Below, 11 crystals of space group P1 are compared by their density, effective electron mass and effective hole mass. Every entry is a calculated result, obtained with PBEsol in VASP.

| crystal | density (g/cm³) | electron mass (mₑ) | hole mass (mₑ) |
|---|---|---|---|
| Mg3Zn2GeO6 | 4.3 | 0.43 | 2.04 |
| NaCa2LiSi2H2O8 | 2.8 | 0.47 | 2.03 |
| Mg4SiGe3N8 | 4.1 | 0.27 | 1.74 |
| BeAg2SiS4 | 4.2 | 0.30 | 1.36 |
| MgZnSiGeN4 | 4.7 | 0.28 | 1.34 |
| LiAg3C2O6 | 5.2 | 0.96 | 1.16 |
| Sc3Al2InN6 | 5.1 | 0.49 | 0.51 |
| YSc2InN4 | 5.9 | 0.28 | 0.38 |
| In2CdSe3S | 5.3 | 0.12 | 0.26 |
| Al2GaInSbAs3 | 4.8 | 0.06 | 0.12 |
| AlGa2In2As5 | 5.2 | 0.02 | 0.07 |

The effective hole mass ranges from 0.07 mₑ for AlGa2In2As5 to 2.04 mₑ for Mg3Zn2GeO6. A larger effective hole mass usually goes together with a lower density in this table. LiAg3C2O6 and Al2GaInSbAs3 run against this tendency. LiAg3C2O6 has the larger effective hole mass (1.16 mₑ against 0.12 mₑ), yet its density is higher (5.2 g/cm³ against 4.8 g/cm³).